Listed below are the volumes per atom of 8 crystals that contain magnesium, as obtained from calculations at the PBE level with the unnamed code. The mean atomic mass given in the table is not a calculated quantity. It follows directly from the chemical formula.

```
crystal              mean atomic mass (u)  volume per atom (Å³)
MgH2 (fluorite)                       8.8                   9.0
MgAlC2N2 (C2/m)                      17.2                  10.4
MgSiN (P4/mmm)                       22.1                  12.0
Mg2Ti3O3 (Pm-3m)                     30.0                  12.4
MgCd3O4 (P4/mmm)                     53.2                  12.8
MgI2 (fluorite)                      92.7                  35.5
RbMg2 (P6/mmm)                       44.7                  36.9
Mg2I (antifluorite)                  58.5                  37.1
```

- Of all entries, Mg2I has the largest volume per atom and MgH2 the smallest volume per atom, at 37.1 Å³ and 9.0 Å³ respectively.
- A positive relation between mean atomic mass and volume per atom is apparent. Crystals whose mean atomic mass is higher generally have a larger volume per atom, though not in every case.
- An exception is MgCd3O4. Its mean atomic mass (53.2 u) is higher than that of RbMg2 (44.7 u), yet its volume per atom, 12.8 Å³, is smaller than the 36.9 Å³ of RbMg2.